Calculated density of states at the Fermi level, density of states near the Fermi level and mean nearest-neighbour distance of elemental crystals

This section reports the density of states at the Fermi level, density of states near the Fermi level and mean nearest-neighbour distance of 9 elemental crystals. The values were calculated with the unnamed plane-wave code, using r2SCAN.

| crystal | DOS at the Fermi level (states/eV per atom) | DOS within 0.2 eV of the Fermi level (states/eV per atom) | mean nearest-neighbour distance (Å) |
|---|---|---|---|
| Sn (diamond) | 0.0 | 0.03 | 2.84 |
| Au (P6_3/mmc) | 0.3 | 0.28 | 2.89 |
| Cu (fcc) | 0.3 | 0.29 | 2.53 |
| Cu (P6_3/mmc) | 0.3 | 0.30 | 2.53 |
| W (bcc) | 0.4 | 0.39 | 2.74 |
| Mo (bcc) | 0.5 | 0.56 | 2.73 |
| Co (fcc) | 0.6 | 0.64 | 2.49 |
| Pt (bcc) | 0.9 | 0.90 | 2.72 |
| Ru (fcc) | 1.0 | 1.04 | 2.68 |

Of the crystals listed, Ru has the highest density of states at the Fermi level, 1.0 states/eV per atom, and Sn has the lowest density of states at the Fermi level, 0.0 states/eV per atom. In general, the density of states at the Fermi level is higher where the density of states near the Fermi level is higher.